### Calculated maximum zone-centre phonon frequency without LO shift, minimum optical phonon frequency and mean nearest-neighbour distance of crystals of space group P4/mmm

For this part of the work we calculated the maximum zone-centre phonon frequency without LO shift, minimum optical phonon frequency and mean nearest-neighbour distance of 17 crystals of space group P4/mmm, using CHGNet 0.3.0 as implemented in the chgnet package, and the results are collected in the table below. Unlike the other columns, the mean atomic mass was not calculated but taken from the formula of each crystal.

```
crystal    max. phonon at Γ, no LO shift (cm⁻¹)  min. optical phonon at Γ (cm⁻¹)  mean atomic mass (u)  mean nearest-neighbour distance (Å)
CrReO6                                    725.7                           -380.0                  41.8                                 1.86
LuNbPb2O6                                 719.5                           -310.7                  77.8                                 2.20
Ba2HfTiO6                                 706.0                           -310.1                  59.7                                 2.20
KRuSn2O6                                  849.3                           -293.6                  47.4                                 2.17
CdCuO2                                    450.8                           -245.6                  52.0                                 2.27
Y2MnFeO6                                  780.5                           -241.3                  38.5                                 2.08
VRuBi2O6                                  706.5                           -225.4                  66.6                                 2.12
LuTaPb2O6                                 764.0                           -201.0                  86.6                                 2.19
BaCaSn2O6                                 720.7                           -166.5                  51.1                                 2.23
Ca2NbFeO6                                 734.4                           -159.6                  32.5                                 2.11
SrCaFe2O6                                 451.7                           -136.0                  33.5                                 2.10
Ca2NbMnO6                                 620.5                           -130.5                  32.4                                 2.11
La2TiVO6                                  601.3                            -78.5                  47.3                                 2.12
BaPd2P2                                   297.2                            -78.1                  82.4                                 2.62
NaYAsBr                                   132.7                             47.5                  66.7                                 2.90
MnFe                                      160.7                            138.5                  55.4                                 2.46
CoNi                                      236.8                            156.4                  58.8                                 2.45
```

The highest minimum optical phonon frequency in the table belongs to CoNi (156.4 cm⁻¹), and the lowest to CrReO6 (-380.0 cm⁻¹). Looking across the table, the minimum optical phonon frequency and the maximum zone-centre phonon frequency without LO shift mostly move in opposite directions, so that a higher minimum optical phonon frequency usually comes with a lower maximum zone-centre phonon frequency without LO shift. This tendency does not hold everywhere. LuTaPb2O6 has a higher minimum optical phonon frequency than Ba2HfTiO6 (-201.0 cm⁻¹ against -310.1 cm⁻¹), yet its maximum zone-centre phonon frequency without LO shift of 764.0 cm⁻¹ is higher than the 706.0 cm⁻¹ of Ba2HfTiO6.

Negative entries in this table of phonon frequencies should be read as imaginary frequencies. Their presence shows that the structure cannot remain stable in this form.